**Density, lattice parameter a and band gap across a set of crystals of space group P4/mmm**

We have now calculated the density, lattice parameter a and band gap for 6 crystals of space group P4/mmm, using PBE+D3(BJ) in SIESTA, and the results are collected in the table. Unlike the other columns, the mean atomic mass comes straight from the formula rather than from the calculations.

| crystal | density (g/cm³) | a (Å) | mean atomic mass (u) | band gap (eV) |
|---|---|---|---|---|
| Ba3ZnP2S | 4.16 | 4.5922 | 81.63 | 0.433 |
| Ba2InSbO6 | 6.72 | 4.2031 | 60.72 | 0.000 |
| Sr2InSbO6 | 5.92 | 4.1345 | 50.78 | 0.000 |
| Li6IClO2 | 3.13 | 3.9726 | 23.60 | 4.427 |
| CaF2 | 3.17 | 3.6919 | 26.02 | 4.993 |
| MgZnO2 | 5.22 | 3.0162 | 30.42 | 1.677 |

As a rough rule here, the higher the density, the smaller the band gap. The trend does not hold for CaF2 compared with Li6IClO2. With 3.17 g/cm³ against 3.13 g/cm³, CaF2 has the higher density, but its band gap of 4.993 eV is larger than that of Li6IClO2, which is 4.427 eV.